Runs with PBE in SIESTA give the density of states near the Fermi level and work function of 18 films with (001) faces shown below. All structures were relaxed with PBEsol before these calculations.

| crystal | crystal structure | film | DOS within 0.2 eV of the Fermi level (states/eV per atom) | work function (eV) |
|---|---|---|---|---|
| Cu4Pt(001) | Immm | 19.5 Å | 0.372 | 4.1 |
| Ti3Ta2Si10(001) | – | 11 Å, Ta at the surface | 0.716 | 4.0 |
| Ag2Au3(001) | Immm | 14.3 Å | 0.256 | 4.0 |
| Mn2CoO3(001) | Immm | 13.4 Å | 0.637 | 3.4 |
| CoCu3(001) | Cmcm | 3.5 Å | 1.085 | 4.6 |
| ZrRuP(001) | Pnma | 7.3 Å | 0.860 | 3.0 |
| TiSiGe(001) | P2/c | 9.0 Å | 0.561 | 4.5 |
| MgMnGe(001) | P4/nmm | 19.3 Å | 0.571 | 3.0 |
| TiW(001) | P2_1/m | 20.5 Å | 1.259 | 2.7 |
| VO2(001) | P4_2/mnm | 4.2 Å | 0.333 | 4.6 |
| NiSi(001) | Pnma | 11.0 Å | 0.369 | 4.2 |
| HfN(001) | rock salt | 11.3 Å | 0.308 | 2.0 |
| LaTiO3(001) | Pnma | 11.0 Å | 0.390 | 2.3 |
| YSb(001) | rock salt | 12.2 Å | 0.127 | 3.9 |
| Y5Ru2(001) | C2/c | 3.6 Å | 0.793 | 2.1 |
| Pd3B(001) | Pnma | 12.1 Å | 0.381 | 4.8 |
| NiS(001) | rock salt | 14.0 Å | 0.799 | 5.1 |
| MoP4(001) | C2/c | 5.4 Å | 0.429 | 5.0 |

The work function ranges from 2.0 eV for HfN(001) to 5.1 eV for NiS(001). Sorted by density of states near the Fermi level, the crystals show no clear pattern in work function. Compare Y5Ru2(001) and NiS(001). Their densities of states near the Fermi level nearly match at 0.793 states/eV per atom and 0.799 states/eV per atom, while their work functions stand clearly apart at 2.1 eV and 5.1 eV.